Calculations with PBEsol in VASP gave the ionisation energy, mean nearest-neighbour distance, minimum direct gap and electron affinity shown here. The table contains 6 films with (010) faces.

\begin{tabular}{lrrrrrr}
\hline
crystal & crystal structure & film & ionisation energy (eV) & mean nearest-neighbour distance (Å) & minimum direct gap (eV) & electron affinity (eV) \\
\hline
GeTe2O6(010) & P2\_1/c & 6.9 Å & 6.67 & 1.9087 & 2.6 & 4.1 \\
KIO3(010) & P2\_1/m & 12.7 Å & 6.18 & 1.9776 & 3.5 & 2.7 \\
TeO2(010) & P2\_12\_12\_1 & 4.9 Å & 5.65 & 1.8683 & 3.0 & 2.7 \\
Sr2CN2Cl2(010) & C2/m & 6.3 Å & 4.66 & 2.0674 & 3.1 & 1.5 \\
Sn2Sb2Te4Se(010) & Cm & 12.2 Å & 4.41 & 2.8385 & 0.4 & 4.1 \\
LaYO3(010) & P2\_1/m & 7.5 Å & 4.29 & 2.2116 & 3.2 & 1.3 \\
\hline
\end{tabular}

A larger mean nearest-neighbour distance tends to go with a lower ionisation energy. The rule does not hold for every pair. GeTe2O6(010) and TeO2(010) go against this tendency. GeTe2O6(010) has the larger mean nearest-neighbour distance of the two (1.9087 Å against 1.8683 Å). Yet its ionisation energy is higher (6.67 eV against 5.65 eV). Among these crystals, the mean nearest-neighbour distance is largest for Sn2Sb2Te4Se(010) (2.8385 Å). It is smallest for TeO2(010) (1.8683 Å).